# Crystals that contain carbon: electronic permittivity, c-axis phonon-limited electron mobility at 300 K and elastic constant C33

None of the values in this table are measured. The electronic permittivity, c-axis phonon-limited electron mobility at 300 K and elastic constant C33 of these 6 crystals that contain carbon come from PBEsol calculations carried out in Quantum ESPRESSO. Mobilities combine HSE06 bands (VASP) with GGA electron–phonon couplings (Quantum ESPRESSO).

| crystal | structure | electronic relative permittivity | c-axis phonon-limited electron mobility at 300 K (cm²/(V s)) | C33 (GPa) |
|---|---|---|---|---|
| TiSiC2 | R3m | 13.3 | 57.3 | 373 |
| Al4C3 | R-3m | 8.1 | 125.8 | 375 |
| LiBC | P6_3/mmc | 12.0 | 612.3 | 191 |
| SiC | P3m1 | 7.2 | 1006.4 | 502 |
| GeSiC2 | P-4m2 | 7.6 | 1989.9 | 351 |
| SiC | wurtzite | 7.1 | 2154.0 | 543 |

If we sort the table by electronic permittivity, TiSiC2 comes out on top with 13.3 and SiC (wurtzite) at the bottom with 7.1. In most cases, going to a crystal with a higher c-axis phonon-limited electron mobility at 300 K brings a lower electronic permittivity. A counterexample is LiBC, which has a higher c-axis phonon-limited electron mobility at 300 K than Al4C3 (612.3 cm²/(V s) against 125.8 cm²/(V s)) and still an electronic permittivity that is higher (12.0 against 8.1).